Collected below are the minimum direct gap and mean nearest-neighbour distance of 14 single layers, obtained from PBEsol calculations carried out with SIESTA.

| crystal | minimum direct gap (eV) | mean nearest-neighbour distance (Å) |
|---|---|---|
| Sb2Te3 | 1.025 | 3.0367 |
| GeSb2Te4 | 0.531 | 2.9738 |
| GeBi2Te3Se | 0.428 | 2.9675 |
| InSbTe2Se | 0.720 | 2.9372 |
| Bi4TeSe5 | 1.262 | 2.9291 |
| SnTe | 0.606 | 2.9222 |
| Cd2Sn2P2IBr | 1.047 | 2.7464 |
| GaInTeSe | 1.791 | 2.6441 |
| Ge2Sn2P2IBr | 1.039 | 2.6236 |
| Ga2In2Se3S | 1.886 | 2.5335 |
| TiSeS | 0.803 | 2.4550 |
| SnBrN | 1.312 | 2.3569 |
| SnO2 | 2.978 | 2.1274 |
| Si3C5 | 1.168 | 1.6192 |

- The table shows a general tendency for the mean nearest-neighbour distance to decrease with increasing minimum direct gap, even if individual crystals depart from it.
- The tendency is not without exceptions. Thus Bi4TeSe5 has a larger minimum direct gap than TiSeS (1.262 eV against 0.803 eV), yet its mean nearest-neighbour distance is larger: 2.9291 Å compared with 2.4550 Å.
- The minimum direct gap ranges from 0.428 eV for GeBi2Te3Se to 2.978 eV for SnO2.